# Crystals that contain tantalum: net spin moment per atom, density and volume per atom

This file holds net spin moment per atom, density and volume per atom for 6 crystals that contain tantalum. The values come from PBEsol calculations run in VASP.

| crystal | structure | net moment per atom (μB) | density (g/cm³) | volume per atom (Å³) |
|---|---|---|---|---|
| TaFePb2O6 | C2/m | 0.500 | 9.8 | 12.65 |
| TaFe3 | Cu3Au type | 0.713 | 12.1 | 11.93 |
| Ta2VCo6Ni3 | R3m | 0.146 | 11.5 | 11.31 |
| TaNbFe2O8 | Imm2 | 0.833 | 6.4 | 11.12 |
| TiTaO4 | R-3m | 0.164 | 8.3 | 9.79 |
| Li4TaRh3O8 | R-3m | 0.125 | 7.0 | 9.63 |

- TaFe3 has the highest density in the table, 12.1 g/cm³. TaNbFe2O8 has the lowest density, 6.4 g/cm³.
- As a rule of thumb, a larger volume per atom comes with a higher density in this table. Some crystals do not follow it.
- One exception is TaFePb2O6. It has a larger volume per atom than TaFe3 (12.65 Å³ against 11.93 Å³), but its density is lower (9.8 g/cm³ against 12.1 g/cm³).
- Density is the mean atomic mass divided by the volume per atom. With mass in u and volume in Å³, multiply by 1.6605 to get g/cm³.